The table lists elastic constant C12 and Poisson's ratio for 16 crystals that contain gallium, all computed with PBEsol in Quantum ESPRESSO 7.5.

| crystal | structure | C12 (GPa) | Poisson's ratio |
|---|---|---|---|
| GaBi | zinc blende | 32.9 | 0.2862 |
| VGaNi2 | Heusler | 205.3 | 0.4087 |
| Sc3GaC | Pm-3m | 37.5 | 0.1702 |
| YAl2GaN4 | P-42m | 135.3 | 0.3414 |
| GaP | rock salt | 55.8 | 0.3544 |
| GaHgO2 | P6_3/mmc | 90.8 | 0.3571 |
| TaGaCu2 | Heusler | 174.3 | 0.4251 |
| Ga3BP2N2 | P-4m2 | 45.8 | 0.2406 |
| GaInN2 | I-42d | 132.0 | 0.2981 |
| AlGaIn2Sb4 | P-42m | 35.2 | 0.2801 |
| GaPd | CsCl type | 151.5 | 0.4115 |
| Cr3GaO | Pm-3m | 114.0 | 0.2868 |
| GaCo | CsCl type | 180.2 | 0.3350 |
| GaIn2AsP2 | P3m1 | 43.0 | 0.2853 |
| GaInAsP | R3m | 43.0 | 0.2721 |
| GaInP2 | P3m1 | 49.0 | 0.2731 |

Crystals with a higher elastic constant C12 mostly have a higher Poisson's ratio too. One exception is Ga3BP2N2. Its elastic constant C12 is higher than that of GaBi (45.8 GPa vs 32.9 GPa), but its Poisson's ratio is lower (0.2406 vs 0.2862). The highest Poisson's ratio belongs to TaGaCu2 (0.4251) and the lowest to Sc3GaC (0.1702).